# Poisson's ratio, bulk modulus and formation energy of crystals of the Cu3Au type

This table gathers calculated Poisson's ratio, bulk modulus and formation energy for 6 crystals of the Cu3Au type. The calculations were done in GPAW 26.7.0 with r2SCAN.

| crystal | Poisson's ratio | bulk modulus (GPa) | formation energy (eV/atom) |
|---|---|---|---|
| MnPt3 | 0.322 | 222 | −0.491 |
| Mg3P | 0.356 | 53 | −0.143 |
| TaIr3 | 0.233 | 339 | −0.732 |
| Cs3Sr | 0.323 | 3 | 0.136 |
| CaPb3 | 0.321 | 42 | −0.415 |
| YGa3 | 0.256 | 75 | −0.568 |

Crystals with a higher formation energy mostly have a higher Poisson's ratio as well. The tendency does not hold everywhere. Compare Cs3Sr and Mg3P: the formation energy is 0.136 eV/atom for Cs3Sr and −0.143 eV/atom for Mg3P, while the Poisson's ratio is 0.323 for Cs3Sr and 0.356 for Mg3P, so the Poisson's ratio of Cs3Sr is lower. Of the crystals in the table, Cs3Sr has the highest formation energy, at 0.136 eV/atom, and TaIr3 has the lowest formation energy, at −0.732 eV/atom.